# Computed ionisation energy and mean nearest-neighbour distance, films with (0001) faces

This table collects ionisation energy and mean nearest-neighbour distance for 10 films with (0001) faces, all obtained from PBE calculations in GPAW 26.7.0.

| crystal | crystal structure | film | ionisation energy (eV) | mean nearest-neighbour distance (Å) |
|---|---|---|---|---|
| K2O(0001) | P-3 | 13.6 Å | 1.669 | 2.6296 |
| K3P(0001) | P6_3/mmc | 20.3 Å | 2.101 | 3.3386 |
| Rb3Bi(0001) | P6_3/mmc | 11.6 Å | 2.187 | 3.8374 |
| Y2O3(0001) | R-3c | 10.1 Å | 3.495 | 2.1696 |
| InCu3O2(0001) | R-3m | 9.8 Å | 4.517 | 1.9532 |
| Rh2O3(0001) | R-3c | 7.0 Å | 4.858 | 1.9936 |
| MgSiO3(0001) | R-3 | 9.1 Å | 5.150 | 1.8291 |
| Al2O3(0001) | R-3c | 4.4 Å | 5.565 | 1.7582 |
| In2S3(0001) | R-3c | 11.9 Å | 6.748 | 2.5838 |
| SiO2(0001) | P3_221 | 7.4 Å | 8.428 | 1.6014 |

Of all entries, Rb3Bi(0001) has the largest mean nearest-neighbour distance (3.8374 Å). The smallest belongs to SiO2(0001) (1.6014 Å). Most crystals with a larger mean nearest-neighbour distance show a lower ionisation energy. In2S3(0001) departs from the tendency relative to InCu3O2(0001): a larger mean nearest-neighbour distance (2.5838 Å against 1.9532 Å) with a higher ionisation energy (6.748 eV against 4.517 eV). K2O(0001) and In2S3(0001) have nearly the same mean nearest-neighbour distance (2.6296 Å and 2.5838 Å) but clearly different ionisation energies (1.669 eV and 6.748 eV).